For 20 point defects in crystals that contain oxygen, the maximum gap near the Fermi level and maximum atomic spin moment were computed at the LDA level with VASP. The values are given in the table. Prior to these calculations, the structures were relaxed with r2SCAN.

| crystal | crystal structure | defect | max. gap near the Fermi level (eV) | max. spin moment of an atom (μB) |
|---|---|---|---|---|
| Zr2HfTiO8 | I-42m | Nb-doped, cell of 60 atoms | 2.9 | 0.72 |
| Ac2BrClO2 | P4mm | Se-doped, cell of 24 atoms | 3.3 | 0.39 |
| TaInO4 | P2/c | Ge-doped, cell of 24 atoms | 3.1 | 0.25 |
| K3TaO8 | I-42m | Sr-doped, cell of 24 atoms | 1.6 | 0.11 |
| MgSiO3 | C2/c | Sb-doped, cell of 60 atoms | 2.6 | 0.22 |
| K3NbO8 | I-42m | K vacancy (12-fold site), cell of 23 atoms | 2.6 | 0.10 |
| ScAsO4 | I4_1/amd | 16.7% Si | 3.7 | 0.15 |
| BaWO4 | I4_1/a | Cs-doped, cell of 24 atoms | 4.6 | 0.09 |
| In2Si2O7 | Fd-3m | As-doped, cell of 44 atoms | 0.8 | 0.18 |
| CaWO4 | I4_1/a | 12.5% Bi | 3.6 | 0.25 |
| SrBiClO2 | Cmcm | 25% Se | 2.7 | 0.29 |
| HfTiO4 | Pmc2_1 | Hf interstitial, cell of 25 atoms | 3.3 | 0.12 |
| ZnAl2O4 | spinel | Cd-doped, cell of 56 atoms | 3.4 | 0.11 |
| LaGaO3 | R-3c | Pb-doped, cell of 40 atoms | 2.0 | 0.23 |
| Al4GeO8 | C2/m | Al interstitial, cell of 27 atoms | 2.4 | 0.12 |
| Li2TaNbO6 | R3 | Sn-doped, cell of 40 atoms | 3.4 | 0.15 |
| YAlO3 | Pnma | Sn-doped, cell of 40 atoms | 3.9 | 0.33 |
| HfO2 | P2_1/c | 12.5% Cd | 3.8 | 0.33 |
| ZrO2 | P4_2/nmc | Nb-doped, cell of 24 atoms | 3.5 | 0.67 |
| Na2H6SeSO10 | P1 | Pb-doped, cell of 40 atoms | 2.2 | 0.31 |

Among these crystals, the maximum atomic spin moment was largest for Nb-doped Zr2HfTiO8, with 0.72 μB, and smallest for Cs-doped BaWO4, with 0.09 μB. We found no systematic connection between the maximum gap near the Fermi level and the maximum atomic spin moment here. A mean maximum atomic spin moment of 0.39 μB was found for the 3 crystals that contain hafnium, and one of 0.23 μB for the rest.